# Computed effective electron mass and effective hole mass of crystals that contain tellurium

For 7 crystals that contain tellurium, the effective electron mass and effective hole mass given here come from GLLB-SC calculations run in GPAW 26.7.0. Structures used here come from an earlier relaxation with rev-vdW-DF2. Values of mean atomic mass come from the chemical formula rather than from the calculations.

```
crystal	structure	electron mass (mₑ)	mean atomic mass (u)	hole mass (mₑ)
WMo3Te6Se2	Pmm2	0.664	116.3	0.70
W2Te3Se	Pmm2	0.510	138.2	0.52
W2Mo2Te5Se3	P3m1	0.445	119.5	0.71
PbBi2Sb2Te7	P3m1	0.139	146.8	0.09
GeBi2Sb2Te7	P3m1	0.138	135.6	0.07
GeBi2Sb2Te7	P-3m1	0.129	135.6	0.08
SnBi2Sb2Te7	P3m1	0.128	139.4	0.07
```

The effective electron mass of WMo3Te6Se2, 0.664 mₑ, is the largest effective electron mass listed, while that of SnBi2Sb2Te7, 0.128 mₑ, is the smallest effective electron mass. As a rule, though not strictly, effective electron masses and effective hole masses rise together in this table.

Compare WMo3Te6Se2 with W2Mo2Te5Se3: the effective electron mass is 0.664 mₑ against 0.445 mₑ, while the effective hole mass is 0.70 mₑ against 0.71 mₑ, so the effective hole mass of WMo3Te6Se2 is smaller despite its larger effective electron mass. For the 3 crystals that contain selenium, the mean effective electron mass comes to 0.540 mₑ, while the other crystals give 0.134 mₑ. The series GeBi2Sb2Te7 (P3m1) 0.138 mₑ, SnBi2Sb2Te7 0.128 mₑ, PbBi2Sb2Te7 0.139 mₑ replaces one element by the next in its group, but the effective electron mass shows no steady direction. These results do not tell whether each crystal can be prepared, and some of the structures exist only on paper.